**Table of volume per atom, lattice thermal conductivity at 300 K and elastic constant C44 for crystals with the zinc-blende structure**

The following table gives calculated values for 10 crystals with the zinc-blende structure: the volume per atom, lattice thermal conductivity at 300 K and elastic constant C44, obtained with PET-OMat-S in UPET 0.3.1.

| crystal | volume per atom (Å³) | lattice thermal conductivity at 300 K (W/(m K)) | C44 (GPa) |
|---|---|---|---|
| InBi | 40.414 | 5.2 | 15 |
| InAs | 29.683 | 22.4 | 34 |
| CdS | 26.149 | 17.5 | 27 |
| AlP | 20.888 | 91.4 | 61 |
| SiGe | 21.954 | 114.8 | 65 |
| CdSe | 29.899 | 10.4 | 22 |
| InSb | 36.496 | 10.9 | 24 |
| CdTe | 36.382 | 5.9 | 18 |
| BeSe | 17.369 | 108.3 | 66 |
| AlSb | 30.227 | 38.1 | 36 |

With 40.414 Å³, the volume per atom of InBi is the largest in the table. The volume per atom of BeSe, 17.369 Å³, is the smallest. On the whole, the elastic constant C44 and the volume per atom move in opposite directions: where the elastic constant C44 is higher, the volume per atom is mostly smaller. Not every pair follows the tendency. AlSb has the higher elastic constant C44 (36 GPa, compared with 27 GPa for CdS), yet its volume per atom is larger (30.227 Å³, compared with 26.149 Å³). Along the series CdS 26.149 Å³, CdSe 29.899 Å³, CdTe 36.382 Å³, where one element moves down its group, the volume per atom rises at each step. A mean volume per atom of 35.531 Å³ is found for the 3 crystals that contain indium, against 26.124 Å³ for the remaining ones.